The band gap and effective electron mass of crystals of three elements

We consider here 12 crystals of three elements, whose band gap and effective electron mass were computed with HSE06 in the unnamed plane-wave code and are listed in the table that follows. Structural relaxation had been carried out in advance with r2SCAN. The column giving the mean atomic mass is derived from the formula, not from the calculations.

```
crystal   structure  mean atomic mass (u)  band gap (eV)  electron mass (mₑ)
TlAgTe         Cmcm                146.62           0.82               0.121
Hf3SnS8          P2                 75.89           0.94               0.579
Al5Sb4As        R3m                 69.69           1.07               0.148
B6Sb5P         P31m                 58.72           1.34               0.285
LaInSe3        Pnma                 98.13           1.61               0.439
TiCdN2         P3m1                 47.07           1.69               0.316
B6SbP5         P31m                 28.46           1.70               0.341
TiV7O16          P1                 27.52           1.85               1.133
LaScSe3        Pnma                 84.16           2.26               0.783
CaTiN2         P3m1                 28.99           2.59               1.890
LaYSe3         Pnma                 92.95           2.68               1.089
VSnO4       P-42_1m                 38.94           2.84               3.673
```

- The effective electron mass and the band gap broadly rise together: where the one is larger, the other is usually larger as well.
- Compare Hf3SnS8 with TiCdN2. With 0.579 mₑ against 0.316 mₑ, Hf3SnS8 has a larger effective electron mass, yet its band gap of 0.94 eV is smaller than the 1.69 eV of TiCdN2.
- The effective electron mass is largest for VSnO4, with 3.673 mₑ, and smallest for TlAgTe, with 0.121 mₑ.